**Calculated Fermi velocity and density of states near the Fermi level of crystals of space group P6/mmm**

Calculations with LDA in SIESTA 5.4.2 gave the Fermi velocity and density of states near the Fermi level of 6 crystals of space group P6/mmm. These values are collected in the table. The structures used here come from an earlier relaxation with PBEsol. Unlike the other columns, the mean atomic mass is fixed by the formula. It was not calculated.

| crystal | mean atomic mass (u) | mean Fermi velocity (×10⁵ m/s) | DOS within 0.2 eV of the Fermi level (states/eV per atom) |
|---|---|---|---|
| CrB2 | 24.5 | 2.691 | 0.9 |
| FeB2 | 25.8 | 3.274 | 0.7 |
| VB2 | 24.2 | 5.019 | 0.4 |
| TaB2 | 67.5 | 8.893 | 0.3 |
| NbB2 | 38.2 | 8.341 | 0.3 |
| ScB2 | 22.2 | 6.031 | 0.3 |

For TaB2, the Fermi velocity is 8.893 ×10⁵ m/s. No other crystal here reaches that. At the other end stands CrB2, with 2.691 ×10⁵ m/s. Where the Fermi velocity is higher, the density of states near the Fermi level is mostly lower. In the series VB2 5.019 ×10⁵ m/s, NbB2 8.341 ×10⁵ m/s, TaB2 8.893 ×10⁵ m/s, one element changes, going down a group. The Fermi velocity rises at each step.